# Computed Fermi velocity, mean nearest-neighbour distance and formation energy of crystals of space group P3m1

For 12 crystals of space group P3m1, Fermi velocity, mean nearest-neighbour distance and formation energy were computed with RPBE, using SIESTA 5.4.2, and are collected below.

| crystal | mean Fermi velocity (×10⁵ m/s) | mean nearest-neighbour distance (Å) | formation energy (eV/atom) |
|---|---|---|---|
| AlCuAg2 | 10.42 | 2.7037 | -0.0256 |
| CdGeN2 | 1.77 | 1.9796 | 0.3562 |
| InNiCu | 5.63 | 2.6072 | 0.1031 |
| TiMoN | 4.63 | 2.1012 | -0.8800 |
| InCuAu | 9.72 | 2.7694 | 0.0207 |
| InCuPd | 8.57 | 2.7104 | -0.1735 |
| InCuAg2 | 10.69 | 2.8530 | 0.1134 |
| ZrHfAsC | 2.97 | 2.4639 | -0.8141 |
| CuAg2Sn | 9.52 | 2.8378 | 0.1728 |
| TiCrN | 3.23 | 2.0112 | -0.8674 |
| ZrHfCN | 5.09 | 2.3192 | -1.2439 |
| TiWN | 5.14 | 2.1098 | -0.7922 |

The highest Fermi velocity in the table belongs to InCuAg2 (10.69 ×10⁵ m/s), the lowest Fermi velocity to CdGeN2 (1.77 ×10⁵ m/s). Set side by side, Fermi velocity and mean nearest-neighbour distance mostly move in the same direction, a higher Fermi velocity going with a larger mean nearest-neighbour distance. Compared with CuAg2Sn, AlCuAg2 has a higher Fermi velocity, 10.42 ×10⁵ m/s against 9.52 ×10⁵ m/s, and nevertheless a smaller mean nearest-neighbour distance, 2.7037 Å against 2.8378 Å. Mean Fermi velocity: 9.09 ×10⁵ m/s for the 6 crystals that contain copper, 3.80 ×10⁵ m/s for all others.